The change in volume per atom and maximum gap near the Fermi level shown below for 10 point defects in crystals that contain gallium were calculated with PBEsol, with every run done in the unnamed plane-wave code.

| crystal | crystal structure | defect | change in volume (%) | max. gap near the Fermi level (eV) |
|---|---|---|---|---|
| Al3Ga4Sb7 | Cm | As-doped, cell of 42 atoms | -1.16 | 0.562 |
| Al2Ga4P5N | C2 | Si-doped, cell of 36 atoms | -0.32 | 0.796 |
| AlGa2P3 | P3m1 | Zn-doped, cell of 36 atoms | -0.26 | 1.190 |
| Al2GaN3 | P3m1 | 4.17% C | 0.77 | 2.551 |
| GaAlN2 | P3m1 | O-doped, cell of 48 atoms | 0.82 | 2.313 |
| GaIn2AsP2 | Cc | 8.33% Sn | 0.85 | 0.353 |
| Al4GaSb5 | Imm2 | Te-doped, cell of 30 atoms | 0.95 | 0.872 |
| GaAs | wurtzite | Hg-doped, cell of 36 atoms | 1.00 | 0.214 |
| AlGaInP3 | C2 | Sn-doped, cell of 36 atoms | 1.68 | 1.263 |
| LaGaO3 | R-3c | 16.7% P | 23.83 | 1.220 |

Of all the crystals in the table, LaGaO3 with 16.7% P has the largest change in volume per atom (23.83 %) and As-doped Al3Ga4Sb7 has the smallest change in volume per atom (-1.16 %). Set against the change in volume per atom, the maximum gap near the Fermi level of these crystals shows no evident trend. Among the crystals that contain aluminium, 7 in number, the mean change in volume per atom is 0.35 %, against 8.56 % among the others.